## Calculated values of Poisson's ratio, longitudinal speed of sound, bulk modulus and mean nearest-neighbour distance for crystals of two elements

Using LAMMPS, rigid-ion Morse calculations were carried out for 16 crystals of two elements. The table holds their calculated Poisson's ratio, longitudinal speed of sound, bulk modulus and mean nearest-neighbour distance.

| crystal | structure | Poisson's ratio | longitudinal speed of sound (km/s) | bulk modulus (GPa) | mean nearest-neighbour distance (Å) |
|---|---|---|---|---|---|
| BaO | NiAs type | 0.2937 | 3.878 | 56 | 2.76 |
| BaO | rock salt | 0.2824 | 3.969 | 57 | 2.75 |
| CaO | rock salt | 0.2681 | 7.797 | 120 | 2.39 |
| MgO | rock salt | 0.2503 | 9.292 | 169 | 2.12 |
| ZrO2 | P2_1/c | 0.2434 | 7.865 | 196 | 2.11 |
| ZrO2 | Pca2_1 | 0.2691 | 9.040 | 283 | 2.11 |
| ZrO2 | I4_1/amd | 0.3460 | 7.827 | 201 | 2.09 |
| SnO2 | I4_1/amd | 0.3239 | 6.389 | 168 | 2.03 |
| ZnO | wurtzite | 0.3803 | 5.909 | 151 | 1.96 |
| ZnO | P4_2/mnm | 0.4014 | 5.630 | 138 | 1.95 |
| TiO2 | Pbca | 0.2764 | 9.328 | 209 | 1.92 |
| TiO2 | Pbcn | 0.2839 | 9.340 | 221 | 1.91 |
| GeO2 | P4_2/mnm | 0.2557 | 9.014 | 281 | 1.90 |
| TiO2 | Fd-3m | 0.3756 | 8.127 | 92 | 1.78 |
| Al2O3 | C2/m | 0.3117 | 9.521 | 218 | 1.74 |
| GeO2 | R32 | 0.3575 | 5.030 | 51 | 1.72 |

The longitudinal speed of sound was highest for Al2O3, with 9.521 km/s, and lowest for BaO (NiAs type), with 3.878 km/s. Where the bulk modulus was higher, the longitudinal speed of sound was usually higher too. SnO2 (bulk modulus 168 GPa, longitudinal speed of sound 6.389 km/s) and TiO2 (Fd-3m) (bulk modulus 92 GPa, longitudinal speed of sound 8.127 km/s) did not fit: the crystal with the higher bulk modulus had the lower longitudinal speed of sound. For MgO the bulk modulus was 169 GPa and the longitudinal speed of sound 9.292 km/s. For SnO2 the bulk modulus was close, at 168 GPa, but the longitudinal speed of sound was 6.389 km/s. Averaged over the 3 crystals that contain titanium, the longitudinal speed of sound was 8.932 km/s, against 7.012 km/s for the rest.